### A survey of electron affinity, ionisation energy and minimum direct gap in films that contain aluminium

What follows is a table of 8 films that contain aluminium, each given with its electron affinity, ionisation energy and minimum direct gap. None of these figures was measured: they come from calculations with HSE06@PBE, carried out in GPAW. The atomic positions and cell shapes come from a prior relaxation at the PBEsol level.

```
crystal         crystal structure    film  electron affinity (eV)  ionisation energy (eV)  minimum direct gap (eV)
AlGaS3(100)                  C2/m  15.1 Å                     5.0                    6.99                    2.043
InAlSb2(11-20)                R3m  11.2 Å                     3.9                    4.95                    1.281
Al3Ga2Sb5(100)                 C2  19.4 Å                     3.9                    4.83                    0.976
Al2SbP(11-20)                P3m1  12.3 Å                     3.7                    5.11                    1.500
NbAlO4(100)                  C2/m  11.6 Å                     3.6                    8.95                    5.447
AlGa2N3(11-20)               P3m1   7.9 Å                     3.5                    6.52                    3.080
GaAlN2(11-20)                 R3m   7.8 Å                     3.3                    6.51                    3.205
AlBN2(010)                 Pmc2_1   5.0 Å                     2.9                    6.06                    3.172
```

Crystals with a higher ionisation energy tend, on the whole, to have a larger minimum direct gap as well. One departure from the rule concerns AlGaS3(100) and GaAlN2(11-20). Although AlGaS3(100) has the higher ionisation energy (6.99 eV, compared with 6.51 eV), its minimum direct gap of 2.043 eV is smaller than the 3.205 eV of GaAlN2(11-20).

Those 3 crystals that contain antimony average 1.252 eV in minimum direct gap, while the remaining ones average 3.389 eV. The minimum direct gap ranges from 0.976 eV for Al3Ga2Sb5(100) to 5.447 eV for NbAlO4(100).